## Crystals that contain tantalum, calculated entropy at 298 K, Young's modulus, heat capacity at 300 K and formation energy

In the table, 6 crystals that contain tantalum are given with their entropy at 298 K, Young's modulus, heat capacity at 300 K and formation energy, which were obtained from PET-OMAD-S calculations in UPET 0.3.1.

```
crystal  structure  entropy at 298 K (J/(K·mol of atoms))  Young's modulus (GPa)  isobaric heat capacity at 300 K (J/(K·mol of atoms))  formation energy (eV/atom)
TaNb3        Fm-3m                                   39.0                     60                                                  24.4                        0.00
TaW      CsCl type                                   36.7                    163                                                  24.3                       -0.07
TiTaW2        Pmmm                                   35.3                    133                                                  24.0                       -0.02
TaC      rock salt                                   23.4                    401                                                  18.5                       -0.69
TiTa3C4     P4/mmm                                   19.5                    422                                                  18.2                       -0.80
Ta2VB6        R-3m                                   14.2                    491                                                  16.4                       -0.73
```

For TaNb3, a formation energy of 0.00 eV/atom is calculated, which is the highest in the table. The lowest formation energy is that of TiTa3C4, -0.80 eV/atom. Formation energy and Young's modulus tend to run in opposite directions: where the formation energy is higher, the Young's modulus is mostly lower. Ta2VB6 and TiTa3C4 go against this. Although the formation energy of Ta2VB6 (-0.73 eV/atom) is higher than that of TiTa3C4 (-0.80 eV/atom), a higher Young's modulus is obtained for Ta2VB6: 491 GPa against 422 GPa.